The table below lists the surface energy and mean nearest-neighbour distance of 11 films with (001) faces, which I calculated with PET-OMat-S in UPET.

```
crystal          crystal structure    film  surface energy (J/m²)  mean nearest-neighbour distance (Å)
YSb(001)                 rock salt  15.3 Å                   0.52                               3.0652
Cu2Sb(001)                  P4/nmm   6.2 Å                   0.56                               2.6180
MnAl2FeSn2(001)              P-4m2  17.9 Å                   0.71                               2.5978
TiSe(001)                     Pnma   9.3 Å                   0.82                               2.5141
HfO2(001)                   rutile   6.4 Å                   1.52                               1.9512
Cu(001)                        fcc   8.9 Å                   1.60                               2.5332
NiRuSiGe(001)                 P2_1   4.6 Å                   1.76                               2.3553
CoSi(001)                    P2_13  11.1 Å                   1.88                               2.2953
SiN2(001)                     Pa-3  11.1 Å                   2.06                               1.6104
MnFe2Co2(001)                 C2/m   9.1 Å                   2.74                               2.4209
NiMo(001)                   P4/nmm  10.9 Å                   3.39                               2.5095
```

The surface energy ranges from 0.52 J/m² for YSb(001) to 3.39 J/m² for NiMo(001). Sorting by mean nearest-neighbour distance roughly reverses the order by surface energy, since larger mean nearest-neighbour distances tend to come with lower surface energies. An exception is NiMo(001): its mean nearest-neighbour distance is larger than that of HfO2(001) (2.5095 Å against 1.9512 Å), yet its surface energy is higher (3.39 J/m² against 1.52 J/m²). For TiSe(001) I get a mean nearest-neighbour distance of 2.5141 Å and for NiMo(001) one of 2.5095 Å, so nearly the same. Their surface energies, 0.82 J/m² and 3.39 J/m², are clearly apart.